### Table of densities of states near the Fermi level for crystals that contain nitrogen

VASP was used with revTPSS to calculate densities of states near the Fermi level. The calculations cover 9 crystals that contain nitrogen. The table below gives the results. Structure relaxation was done in a separate step with r2SCAN. The mean atomic mass is not a calculated result. It follows directly from the chemical formula.

| crystal | DOS within 0.2 eV of the Fermi level (states/eV per atom) | mean atomic mass (u) |
|---|---|---|
| VRuCN (P6_3mc) | 0.7 | 44.51 |
| Zr2HfMoC2N2 (Cm) | 0.5 | 63.62 |
| Hf5Si4N (R-3m) | 0.4 | 101.88 |
| Hf3N2 (R-3c) | 0.4 | 112.70 |
| ZrHf4N5 (I4/mmm) | 0.3 | 87.52 |
| ZrHfN2 (P-6m2) | 0.3 | 74.43 |
| Ta2NbPN2 (Pm) | 0.2 | 85.63 |
| Al4Sb2PN (R3m) | 0.1 | 49.55 |
| Ga5Sb4N (Imm2) | 0.1 | 84.97 |

No clear tendency links the density of states near the Fermi level to the mean atomic mass in these data.